Below are 13 films with (001) faces. For each, the table gives band gap, ionisation energy and electron affinity, calculated with HSE06@PBE in GPAW 26.7.0. Structure relaxation was done separately, with PBE.

```
crystal,crystal structure,film,band gap (eV),ionisation energy (eV),electron affinity (eV)
KF(001),rock salt,13.6 Å,7.1,7.787,0.674
KI(001),rock salt,14.4 Å,4.8,6.418,1.617
BaO2(001),I4/mmm,13.8 Å,4.1,5.723,1.654
MgF2(001),rutile,4.6 Å,7.8,9.454,1.698
BaI2(001),Pnma,16.3 Å,4.6,6.573,2.002
PbCO3(001),Pnma,4.3 Å,4.8,6.971,2.125
ZrGeO4(001),I4_1/a,10.7 Å,5.6,8.821,3.268
Mg2ZnO3(001),Immm,4.5 Å,2.0,5.291,3.279
ZnS2(001),Pa-3,9.0 Å,2.4,5.796,3.405
Si(001),diamond,"20.5 Å, H-capped",1.5,5.151,3.691
CdAs(001),Pbca,12.2 Å,0.9,4.864,3.998
AgBr(001),rock salt,8.8 Å,2.2,6.454,4.245
AlGaO3(001),C2/m,5.6 Å,3.3,8.409,5.074
```

Crystals with a larger band gap mostly have a higher ionisation energy as well. The trend is not strict. Not every crystal fits. KI(001) has a larger band gap than AlGaO3(001) (4.8 eV against 3.3 eV), but a lower ionisation energy (6.418 eV against 8.409 eV). The highest ionisation energy belongs to MgF2(001) (9.454 eV). The lowest ionisation energy belongs to CdAs(001) (4.864 eV).